The table below lists the density of states near the Fermi level, minimum optical phonon frequency and formation energy of 14 crystals of space group P4/mmm that contain molybdenum, as calculated with PBEsol in the unnamed plane-wave code.

| crystal | DOS within 0.2 eV of the Fermi level (states/eV per atom) | min. optical phonon at Γ (cm⁻¹) | formation energy (eV/atom) |
|---|---|---|---|
| NbMo3N4 | 0.654 | -326.2 | -0.454 |
| HfNbMo2N4 | 0.592 | -224.6 | -0.886 |
| TaMoCN | 0.522 | -148.7 | -0.499 |
| V5Mo3 | 1.018 | 33.1 | -0.105 |
| Ta5Mo3 | 0.871 | 38.1 | -0.162 |
| Ta5CoMo4 | 0.700 | 42.3 | -0.172 |
| Nb5Mo3 | 0.778 | 59.2 | -0.110 |
| TiTa2Mo3 | 1.080 | 63.2 | -0.134 |
| TiNb2Mo3 | 1.058 | 64.5 | -0.099 |
| Ta3WMo2 | 0.679 | 70.5 | -0.161 |
| Co2AgMo | 1.285 | 78.1 | 0.423 |
| Al5Mo3 | 0.687 | 95.3 | -0.117 |
| Ti3Cu2Mo | 1.163 | 98.1 | -0.104 |
| AlRu2Mo | 0.646 | 116.3 | -0.264 |

A higher formation energy was usually found in the crystals whose density of states near the Fermi level was higher. This tendency did not hold for Ta5Mo3 and Al5Mo3. Although Ta5Mo3 had the higher density of states near the Fermi level (0.871 states/eV per atom against 0.687 states/eV per atom), its formation energy of -0.162 eV/atom was lower than the -0.117 eV/atom of Al5Mo3. The density of states near the Fermi level ranged from 0.522 states/eV per atom for TaMoCN to 1.285 states/eV per atom for Co2AgMo. The series V5Mo3 1.018 states/eV per atom, Nb5Mo3 0.778 states/eV per atom, Ta5Mo3 0.871 states/eV per atom differed only in one element, taken from successive rows of the same group, yet the density of states near the Fermi level went up at some steps and down at others. A mean density of states near the Fermi level of 1.100 states/eV per atom was found for the 3 crystals that contain titanium, against 0.767 states/eV per atom for the rest. The phonon frequencies were listed in the table with imaginary modes given as negative numbers. Any such mode showed that the structure was not stable in this form.